Calculated electron affinity, ionisation energy, minimum direct gap and surface energy for films that contain calcium

For 18 films that contain calcium, electron affinity, ionisation energy, minimum direct gap and surface energy were computed using PBEsol in VASP, and the results are collected below.

```
crystal	crystal structure	film	electron affinity (eV)	ionisation energy (eV)	minimum direct gap (eV)	surface energy (J/m²)
CaF2(111)	fluorite	15.6 Å	1.3	8.1	7.1	0.42
CaCdF4(11-20)	R-3m	7.6 Å	3.0	7.0	4.2	0.59
KCaCO3F(11-20)	P-6m2	5.1 Å	1.6	5.7	4.1	0.44
CaC2(010)	C2/c	4.1 Å	2.6	5.9	3.4	0.84
CaMgO4(001)	P2_1/c	10.3 Å	1.5	4.6	3.2	0.67
CaO(001)	rock salt	9.6 Å	1.1	4.1	3.0	0.72
SrCa3O4(11-20)	R-3m	8.6 Å	1.4	3.4	2.0	1.47
CaPbTe2(11-20)	R-3m	9.0 Å	3.3	4.7	1.7	0.47
SrCa4O5(010)	C2/m	5.1 Å	1.7	3.2	1.5	1.63
CaScTlN2(11-20)	R3m	6.8 Å	2.4	3.7	1.4	1.35
CaLiP(10-10)	P-62m	18.0 Å	1.9	2.9	1.0	1.08
CaAl2Si2(11-20)	P-3m1	4.1 Å	3.7	4.4	0.9	0.98
CaAlCuSb2(11-20)	P3m1	8.8 Å	3.4	3.9	0.7	0.55
CaLiN(010)	Pnma	5.4 Å	2.7	3.3	0.6	1.15
Ca2PtO4(100)	Pbam	5.7 Å	3.6	3.9	0.5	1.83
Ca4Bi2O(100)	I4/mmm	9.4 Å	2.8	3.1	0.2	0.86
CaLi4MgSi2(11-20)	R3m	6.7 Å	3.3	3.5	0.2	0.76
Ca3SnH2(110)	Cmcm	20.7 Å	2.7	2.9	0.2	0.89
```

Splitting the table, the 3 crystals that contain fluorine give a mean minimum direct gap of 5.1 eV, and the remaining ones 1.4 eV. The minimum direct gap mostly follows the ionisation energy: the higher the one, the larger the other, with some exceptions. Not every pair fits. Ca2PtO4(100) has 3.9 eV for the ionisation energy and SrCa4O5(010) has 3.2 eV, but the minimum direct gap of Ca2PtO4(100) (0.5 eV) is smaller than that of SrCa4O5(010) (1.5 eV).